### Data for crystals of four elements: calculated volume per atom and net spin moment per atom outside the frozen 4f shells

We calculated the volume per atom and net spin moment per atom outside the frozen 4f shells of 8 crystals of four elements with PBE. The calculations were run in VASP 6.6.1, and the results are collected in the table below.

| crystal | volume per atom (Å³) | net moment per atom, without frozen 4f (μB) |
|---|---|---|
| Na3Nd3CoP4 (P6_3mc) | 22.6 | 0.090 |
| Tb2TmGa8Ni3 (Immm) | 17.2 | 0.000 |
| Tb10Ga4Fe3Ru3 (R3) | 21.6 | 0.000 |
| Dy2Tm2Ni4Sn7 (I4/mmm) | 20.6 | 0.000 |
| Pr2Mn6Fe11B3 (R-3m) | 12.7 | 1.377 |
| SmY2Fe2Co7 (R-3m) | 14.9 | 1.061 |
| Nd2Mn3Cu9As7 (Pm) | 16.2 | 0.218 |
| Dy2Fe11Co6B3 (R-3m) | 12.2 | 1.430 |

Broadly, the volume per atom moves against the net spin moment per atom outside the frozen 4f shells: a larger net spin moment per atom outside the frozen 4f shells mostly goes with a smaller volume per atom. Compare Na3Nd3CoP4 with Tb2TmGa8Ni3: the net spin moment per atom outside the frozen 4f shells of Na3Nd3CoP4 is larger (0.090 μB against 0.000 μB), while its volume per atom is larger (22.6 Å³ against 17.2 Å³). This runs against the tendency. A mean net spin moment per atom outside the frozen 4f shells of 0.967 μB is found for the 4 crystals that contain iron, against 0.077 μB for all other crystals in the table.